Electron affinity and minimum direct gap computed for a set of films that contain oxygen

Below are the calculated electron affinity and minimum direct gap of 10 films that contain oxygen. The calculations used PBE0@PBE as implemented in GPAW 26.7.0. All crystals were first relaxed with r2SCAN, and the calculations were then performed on the relaxed structures.

| crystal | crystal structure | film | electron affinity (eV) | minimum direct gap (eV) |
|---|---|---|---|---|
| InHO2(100) | Pmn2_1 | 6.7 Å | 4.3 | 4.1 |
| NaIO4(001) | I4_1/a | 11.7 Å | 4.9 | 5.1 |
| NaNO2(010) | Imm2 | 5.4 Å | 2.8 | 5.3 |
| NaNbO3(11-20) | R3c | 8.2 Å | 3.2 | 5.6 |
| HfO2(001) | Pbca | 5.1 Å | 3.2 | 5.8 |
| KNO3(11-20) | R3m | 11.0 Å | 2.0 | 6.0 |
| SiO2(001) | P4_12_12 | 8.9 Å | 3.4 | 6.4 |
| SiGeO4(110) | C222_1 | 10.0 Å | 3.3 | 6.5 |
| RbBrO3(11-20) | R3m | 6.1 Å | 1.2 | 6.8 |
| CsClO4(001) | F-43m | 16.2 Å | 0.7 | 8.1 |

As a rule, though not without exceptions, the electron affinity is smaller for crystals whose minimum direct gap is larger. The comparison of SiO2(001) with NaNO2(010) runs against the tendency: the minimum direct gap of SiO2(001) is larger (6.4 eV against 5.3 eV), whereas its electron affinity is larger (3.4 eV against 2.8 eV). The same kind of deviation appears for SiGeO4(110) and KNO3(11-20). With 6.5 eV, SiGeO4(110) has the larger minimum direct gap of the two (against 6.0 eV for KNO3(11-20)), and yet its electron affinity of 3.3 eV is larger than the value of 2.0 eV for KNO3(11-20). Among these crystals, NaIO4(001) has the largest electron affinity, 4.9 eV, and CsClO4(001) has the smallest, 0.7 eV.